Calculations with PET-OMAD-S, run in UPET 0.3.1, gave the bulk modulus, transverse speed of sound and Poisson's ratio of 8 crystals of space group Cm, which are listed in the table. The mean atomic mass in the table was not a result of the calculations but followed from the formula of each crystal.

```
crystal	bulk modulus (GPa)	mean atomic mass (u)	transverse speed of sound (km/s)	Poisson's ratio
ZnCd4Se4S	54	86	1.78	0.3553
Na2ZnSnSe3S	33	62	1.61	0.3511
AlInSbP	57	74	2.31	0.3123
GaIn4Sb3AsP	49	100	1.99	0.3032
Ti4Al3Mo	121	46	3.45	0.2949
TaNbC2	291	74	3.62	0.2833
NbSi3Ge2C2	135	43	3.86	0.2651
TaNbMo2As8	137	89	3.05	0.2555
```

On the whole, the bulk modulus was lower where the Poisson's ratio was higher, although the tendency was not strict. The tendency did not hold for ZnCd4Se4S and Na2ZnSnSe3S. Although the Poisson's ratio of ZnCd4Se4S was higher (0.3553, compared with 0.3511), its bulk modulus came out higher (54 GPa, compared with 33 GPa). Splitting the table gave a mean Poisson's ratio of 0.2680 for the 3 crystals that contain niobium and of 0.3234 for the rest. In this set, the Poisson's ratio was highest for ZnCd4Se4S, with 0.3553, and lowest for TaNbMo2As8, with 0.2555.